## Density, shear modulus, Debye temperature and Poisson's ratio of crystals that contain tellurium: Calculated Values

The density, shear modulus, Debye temperature and Poisson's ratio of 8 crystals that contain tellurium were computed in SevenNet 0.13.0 at the SevenNet-0 level and are listed here.

| crystal | structure | density (g/cm³) | shear modulus (GPa) | elastic Debye temperature (K) | Poisson's ratio |
|---|---|---|---|---|---|
| Hg2TeSe | P4/mmm | 9.362 | 10.41 | 118.64 | 0.408 |
| PdTe2 | Pa-3 | 8.017 | 6.62 | 105.50 | 0.454 |
| Ag2Te | Cmce | 7.763 | 8.02 | 118.43 | 0.427 |
| Cd2Pb3Te2Se3 | C2/m | 7.500 | 17.91 | 166.14 | 0.303 |
| LuScTe2 | R-3m | 7.401 | 19.09 | 179.95 | 0.349 |
| ZnCd6Hg3Te8Se2 | C2 | 6.067 | 10.32 | 134.47 | 0.370 |
| CaTe3 | P4/mmm | 5.372 | 14.63 | 172.52 | 0.339 |
| Ca2WTeO8 | I-4 | 5.264 | 20.67 | 278.02 | 0.364 |

Where the Poisson's ratio is higher, the Debye temperature is usually lower. The tendency fails for Ca2WTeO8 and Cd2Pb3Te2Se3. Although Ca2WTeO8 has the higher Poisson's ratio, 0.364 against 0.303, its Debye temperature of 278.02 K is higher than the 166.14 K of Cd2Pb3Te2Se3. At 0.454, the Poisson's ratio of PdTe2 is the highest in the set, and at 0.303, that of Cd2Pb3Te2Se3 is the lowest. ZnCd6Hg3Te8Se2 and Ca2WTeO8 have nearly the same Poisson's ratio, 0.370 and 0.364, but clearly different Debye temperatures: 134.47 K and 278.02 K.